Calculated change in volume per atom and distance to the site's neighbours of point defects in crystals that contain phosphorus

For each of 19 point defects in crystals that contain phosphorus, the file records the change in volume per atom and distance to the site's neighbours as calculated with LDA using Quantum ESPRESSO.

```
crystal     crystal structure                                                               defect  change in volume (%)  mean distance to neighbours (Å)
CsZnBP2O8                 P-1                                           As-doped, cell of 26 atoms                  1.99                            1.709
SbPO5                    C2/c                                           Cl-doped, cell of 28 atoms                  6.35                            2.019
B2PN                    P-4m2                                                               25% Si                 12.21                            2.038
BPS4                     I222                      25% Ge, +2.4% biaxial strain in the (001) plane                 -0.75                            2.213
Ca4P2O                   Fmmm   F-doped, +1.5% biaxial strain in the (110) plane, cell of 35 atoms                  0.07                            2.254
RuP4                      P-1                                                             4.17% Si                  0.35                            2.320
TaWMo3P5                 P3m1                                            C-doped, cell of 40 atoms                 -1.33                            2.331
LaNi2P2                I4/mmm                                                                25% S                  3.75                            2.397
GaIn5As3P3               P3m1                                           Ge-doped, cell of 48 atoms                 -0.47                            2.429
Al2GaInP4                  Pm                                                               25% Ge                  2.89                            2.463
Li2ZnCdP2                 R3m   Al-doped, +2% biaxial strain in the (0001) plane, cell of 24 atoms                 -0.06                            2.468
GaIn2P3                  P3m1                                                             16.7% Si                  1.23                            2.481
Al2AsP                  P-4m2                                           Se-doped, cell of 32 atoms                 -0.34                            2.515
AlIn3As3P                 R3m                                                             8.33% Mg                 -0.55                            2.517
NbP                    I4_1md                                                               25% Se                  2.45                            2.555
TaNbP2                   Imm2  Ge-doped, +0.5% biaxial strain in the (010) plane, cell of 36 atoms                  0.48                            2.561
MoP                   WC type                                           Sb-doped, cell of 36 atoms                  2.05                            2.574
Al2In2As3P                 Pm                                                             12.5% Pb                  1.34                            2.725
In6SbAs2P3               P31m                                                             16.7% Pb                  3.50                            2.756
```

The largest change in volume per atom in the table belongs to B2PN with 25% Si (12.21 %), and the smallest to C-doped TaWMo3P5 (-1.33 %). There is no discernible trend connecting distance to the site's neighbours with change in volume per atom in this set. For Cl-doped SbPO5 and B2PN with 25% Si, the distance to the site's neighbours is much the same, 2.019 Å as against 2.038 Å. The change in volume per atom is not: 6.35 % for Cl-doped SbPO5 and 12.21 % for B2PN with 25% Si. The mean change in volume per atom is 4.48 % for the 3 crystals that contain boron and 1.36 % for those that do not.